Below are the calculated volume per atom, band gap, formation energy and lattice parameter b of 8 crystals of space group Cccm. The calculations used PBEsol as implemented in GPAW 26.7.0.

```
crystal	volume per atom (Å³)	band gap (eV)	formation energy (eV/atom)	b (Å)
In3Ni2Au	18.6	0.000	-0.19	9.43
Zr2HfTiN4	11.1	0.000	-1.90	8.91
Sc2GeTe4	27.9	0.149	-0.81	11.53
ZnGa2S4	19.2	0.318	-0.47	9.67
YSc2InN4	12.3	0.670	-1.41	9.25
Ga2CdS4	20.6	0.755	-0.56	9.84
MgGa2S4	19.8	2.026	-0.82	9.67
SrGa2S4	23.2	2.576	-1.20	10.35
```

There is a general tendency for a larger lattice parameter b to go with a larger volume per atom. In volume per atom, the table spans from Zr2HfTiN4, at 11.1 Å³, up to Sc2GeTe4, at 27.9 Å³.